### Table of minimum direct gap, electron affinity and ionisation energy for films that contain aluminium

This table contains 17 films that contain aluminium. Their minimum direct gap, electron affinity and ionisation energy were not taken from experiment but calculated with HSE06@PBE in GPAW 26.7.0. The geometries are those obtained from an earlier relaxation with r2SCAN.

| crystal | crystal structure | film | minimum direct gap (eV) | electron affinity (eV) | ionisation energy (eV) |
|---|---|---|---|---|---|
| AlSb(110) | zinc blende | 8.7 Å | 1.897 | 3.8 | 5.19 |
| Al5SbAs3P(010) | Cm | 8.1 Å | 1.848 | 3.9 | 5.71 |
| AlIn2Sb3(010) | Imm2 | 20.3 Å | 1.143 | 3.7 | 4.83 |
| Al2GaAs2P(010) | Imm2 | 5.9 Å | 1.369 | 4.6 | 5.79 |
| AlGaInAs3(11-20) | P3m1 | 8.2 Å | 1.900 | 3.7 | 5.47 |
| Al2In3As3P2(010) | Cm | 8.3 Å | 2.096 | 3.8 | 5.68 |
| AlAs(11-20) | wurtzite | 6.0 Å | 2.124 | 4.1 | 5.90 |
| AlGa2As2P(010) | Imm2 | 5.9 Å | 1.329 | 4.7 | 5.64 |
| AlGa2Sb3(100) | I-4m2 | 6.6 Å | 0.999 | 4.4 | 5.02 |
| Al3As2P(100) | I-4m2 | 6.0 Å | 1.211 | 4.8 | 5.83 |
| Al4GaP5(100) | Imm2 | 7.8 Å | 2.207 | 4.0 | 6.15 |
| AlBN2(010) | Cm | 6.7 Å | 3.320 | 2.5 | 5.87 |
| Al2GaSb2As(100) | Imm2 | 6.4 Å | 1.113 | 4.6 | 5.34 |
| AlGaS3(001) | C2/m | 20.3 Å | 2.704 | 4.6 | 7.23 |
| CaLaAlO4(100) | I4mm | 9.3 Å | 4.179 | 1.4 | 5.56 |
| K2NaAlF6(110) | Fm-3m | 5.7 Å | 7.419 | 1.7 | 9.14 |
| AlIn2As3(010) | Imm2 | 18.9 Å | 1.333 | 3.9 | 5.26 |

Of all entries, K2NaAlF6(110) has the largest minimum direct gap, at 7.419 eV, and AlGa2Sb3(100) the smallest, at 0.999 eV. A tendency is seen for the minimum direct gap to be larger where the ionisation energy is higher. Against this tendency, the minimum direct gap of Al3As2P(100) (1.211 eV) is smaller than that of AlGaInAs3(11-20) (1.900 eV), even though the ionisation energy of Al3As2P(100) (5.83 eV) is higher than that of AlGaInAs3(11-20) (5.47 eV).